### Crystals that contain oxygen: minimum optical phonon frequency and band gap

This entry collects the minimum optical phonon frequency and band gap of 8 crystals that contain oxygen. All values come from PBEsol calculations run in VASP.

| crystal | structure | min. optical phonon at Γ (cm⁻¹) | band gap (eV) |
|---|---|---|---|
| CaLiNbPbO6 | F-43m | -217.67 | 2.055 |
| Ba2LaNbO6 | Fm-3m | -155.46 | 3.090 |
| TaAlO4 | P-4m2 | -59.78 | 3.007 |
| CuBiO2 | R-3m | 59.54 | 0.430 |
| HfSiO4 | P-42_1m | 86.80 | 3.064 |
| SrCu2O3 | Cmmm | 107.19 | 0.000 |
| CoPdO2 | R-3m | 160.89 | 0.000 |
| YScO3 | R32 | 165.21 | 4.356 |

Plotted against each other, the minimum optical phonon frequency and the band gap of these crystals scatter without a clear trend.

Calculated band gaps from PBEsol usually come out smaller than the measured values. The negative frequencies in the table should be read as imaginary ones. They show that the structure, in the form considered here, is not stable.